Calculations with MACE-MPA-0, carried out in MACE 0.3.16, provide the bulk modulus and volume per atom of the 16 crystals that contain cadmium listed below.

| crystal | bulk modulus (GPa) | volume per atom (Å³) |
|---|---|---|
| CdSnO3 (R3c) | 147.10 | 12.843 |
| ZnCdO2 (P-4m2) | 108.83 | 14.520 |
| MgCd3Se4 (P3m1) | 40.53 | 29.505 |
| Mg2ZnCdO4 (I4/mmm) | 143.54 | 10.937 |
| AlCd2AgTe4 (Amm2) | 35.40 | 34.426 |
| MgSc4CdO8 (F-43m) | 134.50 | 12.791 |
| Ca3Li3CdPb (R-3m) | 22.07 | 28.023 |
| Cd2Sn3O8 (C2/m) | 104.90 | 14.194 |
| Zn3CdO4 (I-42m) | 116.83 | 13.420 |
| Zn3CdSn2O8 (Pm) | 132.29 | 12.566 |
| CdSe (rock salt) | 56.94 | 23.667 |
| Li4MgCdO4 (C2/m) | 75.85 | 11.419 |
| CdCoNiGe (P4mm) | 131.03 | 13.765 |
| Zn2CdSnO4 (Pm) | 68.21 | 14.674 |
| MgMnCdO3 (P3m1) | 84.24 | 14.459 |
| Ti4AlCdC2 (P-6m2) | 123.51 | 14.475 |

The highest bulk modulus in the table belongs to CdSnO3 (147.10 GPa). The lowest belongs to Ca3Li3CdPb (22.07 GPa). The data indicate that volume per atom and bulk modulus tend to move in opposite directions. A larger volume per atom is mostly accompanied by a lower bulk modulus. This does not hold for CdCoNiGe and Li4MgCdO4. The volume per atom is 13.765 Å³ for CdCoNiGe and 11.419 Å³ for Li4MgCdO4, whereas the bulk modulus is 131.03 GPa for CdCoNiGe and 75.85 GPa for Li4MgCdO4, so that the bulk modulus of CdCoNiGe is higher. The volume per atom is nearly the same for Zn2CdSnO4 and Ti4AlCdC2 (14.674 Å³ and 14.475 Å³), but their bulk moduli differ clearly, at 68.21 GPa and 123.51 GPa.